Calculated band gap and electron affinity for films with (0001) faces that contain oxygen

11 films with (0001) faces that contain oxygen were calculated with HSE06@PBE in GPAW. The table gives their band gap and electron affinity. Geometry relaxation was done separately, with r2SCAN.

| crystal | crystal structure | film | band gap (eV) | electron affinity (eV) |
|---|---|---|---|---|
| SnO2(0001) | P3_221 | 10.4 Å | 3.4 | 5.26 |
| In2O3(0001) | R-3c | 9.8 Å | 2.8 | 4.68 |
| ZnSnO3(0001) | R-3 | 18.7 Å | 3.5 | 4.66 |
| SiO2(0001) | P3_221 | 5.5 Å | 5.5 | 4.12 |
| GeO2(0001) | P3_221 | 9.5 Å | 5.5 | 4.06 |
| Ga2O3(0001) | R-3c | 11.2 Å | 4.5 | 3.45 |
| LuOF(0001) | R-3m | 12.4 Å | 6.1 | 1.72 |
| LuInO3(0001) | R-3 | 9.8 Å | 3.7 | 1.44 |
| MgSiO3(0001) | R-3 | 4.6 Å | 4.7 | 1.06 |
| La2O3(0001) | P-3m1 | 18.1 Å | 5.6 | 0.97 |
| LaOF(0001) | R-3m | 20.1 Å | 6.0 | 0.75 |

The band gap is largest for LuOF(0001) at 6.1 eV and smallest for In2O3(0001) at 2.8 eV. Crystals with a larger electron affinity mostly have a smaller band gap. The trend breaks for SiO2(0001) and LuInO3(0001). Although the electron affinity of SiO2(0001) is larger, at 4.12 eV against 1.44 eV, its band gap of 5.5 eV is larger than the 3.7 eV of LuInO3(0001).